The following values of distance to the site's neighbours, change in volume per atom and density of states near the Fermi level were obtained from PBEsol calculations in VASP for 9 point defects in crystals that contain silicon.

```
crystal   crystal structure                                                               defect  mean distance to neighbours (Å)  change in volume (%)  DOS within 0.4 eV of the Fermi level (states/eV per atom)
WSi2                 I4/mmm  Nb-doped, −0.5% biaxial strain in the (001) plane, cell of 27 atoms                             2.62                   0.6                                                      0.173
Cr3Si                 Pm-3n                                            V-doped, cell of 32 atoms                             2.61                   0.4                                                      0.666
CaSi2                  R-3m                   12.5% Sb, −1.2% biaxial strain in the (0001) plane                             2.59                   2.1                                                      0.328
NiSi                   Pnma                                                             12.5% Ge                             2.46                   1.4                                                      0.278
Co3NiSi8              Pm-3m                                           Ga-doped, cell of 24 atoms                             2.36                   1.0                                                      0.326
Ni7Si4                P-6m2                                           Zn-doped, cell of 33 atoms                             2.32                   0.8                                                      0.468
NbSiC2                 P3m1                                           Zr-doped, cell of 32 atoms                             2.16                   1.0                                                      0.347
Si7Ge                    R3                                            N-doped, cell of 32 atoms                             1.94                  −4.9                                                      0.195
WSiC2                  P3m1                                            N-doped, cell of 36 atoms                             1.93                  −0.7                                                      0.334
```

The density of states near the Fermi level is highest for V-doped Cr3Si, at 0.666 states/eV per atom, and lowest for Nb-doped WSi2, at 0.173 states/eV per atom. No clear connection between the density of states near the Fermi level and the distance to the site's neighbours can be seen among these crystals. For CaSi2 with 12.5% Sb and N-doped WSiC2, the density of states near the Fermi level is nearly equal (0.328 states/eV per atom and 0.334 states/eV per atom), while the distance to the site's neighbours differs markedly (2.59 Å and 1.93 Å).